Densities of crystals of space group P6/mmm that contain silicon

Below are the densities of 13 crystals of space group P6/mmm that contain silicon. We calculated them with PBE, using VASP. The mean atomic mass is not a calculated result. It follows directly from the formula.

| crystal | density (g/cm³) | mean atomic mass (u) |
|---|---|---|
| Ta5Si | 14.6 | 155.5 |
| ZrRu4Si | 9.5 | 87.3 |
| TaSi5 | 6.0 | 53.6 |
| NbSiO4 | 5.3 | 30.8 |
| Si2Te4S | 5.2 | 85.5 |
| Fe4Si | 5.1 | 50.3 |
| Zr4Si3 | 5.0 | 64.2 |
| Si2TeS3 | 4.1 | 46.7 |
| MoSi7 | 4.0 | 36.6 |
| Si3B4 | 2.8 | 18.2 |
| Y2SiF2 | 2.7 | 48.8 |
| MgSi2N | 2.2 | 23.6 |
| ScSiS4 | 1.9 | 33.5 |

Ta5Si has the highest density in the table, at 14.6 g/cm³. ScSiS4 has the lowest density, at 1.9 g/cm³. Crystals with a higher mean atomic mass tend to have a higher density as well. The rule is not strict. Y2SiF2 and NbSiO4 break the pattern. With 48.8 u against 30.8 u, Y2SiF2 has the higher mean atomic mass. Its density of 2.7 g/cm³ is lower than the 5.3 g/cm³ of NbSiO4. Y2SiF2 has the heavier atoms, yet it is the less dense of the two. The reason is space. Its volume per atom is 29.53 Å³, against 9.61 Å³ for NbSiO4. Density is mean atomic mass over volume per atom, so this settles it. The same happens with ScSiS4 and Si3B4. Of the two, ScSiS4 has the higher mean atomic mass: 33.5 u as against 18.2 u. But the density of ScSiS4 is lower than that of Si3B4, at 1.9 g/cm³ as against 2.8 g/cm³. Why is ScSiS4 less dense than Si3B4, despite heavier atoms? Each atom takes up 29.88 Å³, against 10.66 Å³. The extra room outweighs the extra mass. Density is mass per atom divided by volume per atom.